# Maximum shift of a host atom, defect formation energy and gap between filled and empty levels computed for a set of point defects in crystals that contain cadmium

The maximum shift of a host atom, defect formation energy and gap between filled and empty levels given here for 9 point defects in crystals that contain cadmium are results of r2SCAN+D3(BJ)-ATM calculations run in the unnamed code.

| crystal | crystal structure | defect | max. shift of a host atom (Å) | defect formation energy (eV) | gap between filled and empty levels (eV) |
|---|---|---|---|---|---|
| Al4CdP4Se | R3m | P-on-Al antisite (site 1 of 4), cell of 40 atoms | 0.13 | 3.28 | 0.000 |
| BaCdPF | P4/nmm | F vacancy, cell of 31 atoms | 0.10 | 6.76 | 0.000 |
| Be4CdSe2S3 | R3m | O interstitial, cell of 41 atoms | 0.42 | −0.22 | 2.192 |
| BeCd3Se2S2 | Cmm2 | F interstitial, cell of 33 atoms | 2.05 | −1.95 | 0.000 |
| MgCdSeS | P3m1 | S-on-Se antisite, cell of 36 atoms | 0.12 | −0.35 | 2.029 |
| Cd2SnO4 | Pbam | Cd interstitial, cell of 29 atoms | 0.33 | 4.51 | 0.000 |
| CdS | zinc blende | H interstitial, cell of 33 atoms | 0.37 | 2.08 | 0.000 |
| ScInCdO4 | R3m | Cd vacancy, cell of 48 atoms | 0.11 | 6.10 | 0.159 |
| Zn2Cd3Te3S2 | R3m | S-on-Te antisite (next to 4 Cd), cell of 30 atoms | 0.43 | −0.92 | 0.608 |

In general, the maximum shift of a host atom is smaller where the defect formation energy is higher. The tendency does not hold for the Cd interstitial in Cd2SnO4 and the S-on-Se antisite in MgCdSeS. Although the Cd interstitial in Cd2SnO4 has a higher defect formation energy, 4.51 eV against −0.35 eV, its maximum shift of a host atom of 0.33 Å is larger than the 0.12 Å of the S-on-Se antisite in MgCdSeS.

Only neutral defects are included. Atoms added or removed are exchanged with the pure elements.